The rows hold 10 lead-doped crystals that contain arsenic. Their change in volume per atom and maximum gap near the Fermi level are calculated values, obtained with PBE in VASP.

| crystal | crystal structure | defect | change in volume (%) | max. gap near the Fermi level (eV) |
|---|---|---|---|---|
| AlInAs2 | R3m | Pb-doped, −1.2% biaxial strain in the (0001) plane, cell of 28 atoms | 1.35 | 0.2 |
| Ga2AsP | R3m | Pb-doped, cell of 28 atoms | 3.64 | 0.3 |
| AlGa5As2P4 | P3m1 | Pb-doped, cell of 36 atoms | 2.46 | 0.4 |
| Zr2Fe2AsI | R3m | Pb-doped, cell of 24 atoms | 2.62 | 0.5 |
| AlInSbAs | R3m | Pb-doped, cell of 28 atoms | 1.40 | 0.5 |
| Cu6As2P3Br3 | R3 | Pb-doped, cell of 28 atoms | 3.05 | 0.5 |
| AlGa3AsP3 | Amm2 | Pb-doped, cell of 32 atoms | 3.02 | 0.7 |
| Al4AsP3 | Amm2 | Pb-doped, cell of 32 atoms | 2.60 | 0.8 |
| Al3Ga3AsP5 | P1 | Pb-doped, cell of 36 atoms | 2.55 | 1.0 |
| VBi2AsO8 | I-4 | Pb-doped, cell of 24 atoms | 0.35 | 1.9 |

The change in volume per atom ranges from 0.35 % for Pb-doped VBi2AsO8 to 3.64 % for Pb-doped Ga2AsP. Change in volume per atom and maximum gap near the Fermi level show no clear relation in this table. The 6 crystals that contain phosphorus have a mean change in volume per atom of 2.89 %. The others average 1.43 %.